**Calculated density of states near the Fermi level and change in volume per atom for point defects in crystals that contain carbon**

The table below lists the density of states near the Fermi level and change in volume per atom of 10 point defects in crystals that contain carbon, calculated with PBEsol in VASP.

```
crystal      crystal structure                      defect  DOS within 0.4 eV of the Fermi level (states/eV per atom)  change in volume (%)
Si3Ge2Sn2C3               P3m1                    16.7% Al                                                       0.12                   0.1
HfTiCN                    P4mm                    12.5% Zr                                                       0.26                   0.3
Zr3VC4                   Pm-3m  Mo-doped, cell of 32 atoms                                                       0.38                   0.3
YHfC4                     Pmmm                      25% Ca                                                       0.22                   0.6
NbSi2C3                  I-4m2  Sb-doped, cell of 30 atoms                                                       0.28                   0.6
Ti2CS                 P6_3/mmc  Hf-doped, cell of 32 atoms                                                       0.29                   1.4
Ti3Ta5C4                  P3m1                    16.7% Zr                                                       0.62                   1.9
VSiC2                     P3m1                    12.5% Bi                                                       0.40                   3.8
WMoC                      Pnc2                       25% F                                                       0.63                   4.0
Zr4CN3                   Pm-3m                      25% Pb                                                       0.32                   7.6
```

- The change in volume per atom ranges from 0.1 % for Si3Ge2Sn2C3 with 16.7% Al to 7.6 % for Zr4CN3 with 25% Pb.
- A larger change in volume per atom mostly goes with a higher density of states near the Fermi level in this table.
- An exception: Zr4CN3 with 25% Pb has a larger change in volume per atom than Ti3Ta5C4 with 16.7% Zr (7.6 % and 1.9 %), but the density of states near the Fermi level of Zr4CN3 with 25% Pb, 0.32 states/eV per atom, is lower than that of Ti3Ta5C4 with 16.7% Zr, 0.62 states/eV per atom.
- Likewise, YHfC4 with 25% Ca has a larger change in volume per atom than Mo-doped Zr3VC4, 0.6 % against 0.3 %, while the density of states near the Fermi level of YHfC4 with 25% Ca is lower than that of Mo-doped Zr3VC4, 0.22 states/eV per atom against 0.38 states/eV per atom.